Below are 9 crystals of three elements. Their effective electron mass and band gap come from PBE+D3(BJ) calculations carried out in GPAW 26.7.0.

| crystal | structure | electron mass (mₑ) | band gap (eV) |
|---|---|---|---|
| MgZnBr4 | P2/m | 0.3 | 3.321 |
| GeSn3S8 | I-42m | 0.2 | 0.918 |
| ZnCdTe2 | P3m1 | 0.1 | 0.794 |
| ZnB2I8 | P-3m1 | 0.6 | 0.386 |
| In2PBr | R3m | 0.2 | 1.148 |
| SiCO4 | Cmmm | 0.5 | 1.878 |
| Sn3Se4S2 | P-1 | 0.3 | 0.576 |
| Al3Sb2As | Imm2 | 0.4 | 1.054 |
| Ta2Br5Cl3 | Cm | 1.8 | 0.900 |

The effective electron mass does not follow the band gap in any clear way here. Averaged over the 3 crystals that contain bromine, the band gap is 1.790 eV. For the remaining crystals the mean is 0.934 eV. PBE+D3(BJ) usually underestimates band gaps compared with measurement.